Computed band gap and effective electron mass across crystals that contain indium

The table below lists the band gap and effective electron mass of 14 crystals that contain indium. All values were calculated with PBE+D3(BJ) in VASP.

| crystal | structure | band gap (eV) | electron mass (mₑ) |
|---|---|---|---|
| GaIn3Se4 | Cm | 0.3 | 0.071 |
| Ga3In9TeSe9S2 | P31m | 0.4 | 0.082 |
| GaIn3S6 | R3 | 0.4 | 0.072 |
| InBi2SbSe6 | Cm | 0.4 | 0.233 |
| MgIn2SiO6 | P-6m2 | 0.5 | 0.202 |
| Ga2In4Se5S | Cm | 0.5 | 0.089 |
| Ga6In6TeSe5S6 | P31m | 0.5 | 0.118 |
| Ga5In3Se8 | Cm | 0.5 | 0.090 |
| AlGa4In3Se8 | P3m1 | 0.6 | 0.102 |
| In2SeS | P-1 | 0.7 | 0.248 |
| Ga2InSe2S | Cm | 0.8 | 0.120 |
| GaIn3S4 | Cm | 0.8 | 0.156 |
| LiInPCl | R3m | 1.0 | 0.466 |
| AlGa2InS4 | P3m1 | 1.0 | 0.664 |

Crystals with a larger band gap tend to have a larger effective electron mass as well. The tendency does not hold for AlGa4In3Se8 compared with InBi2SbSe6. With 0.6 eV its band gap is larger than the 0.4 eV of InBi2SbSe6, while its effective electron mass of 0.102 mₑ is smaller than 0.233 mₑ.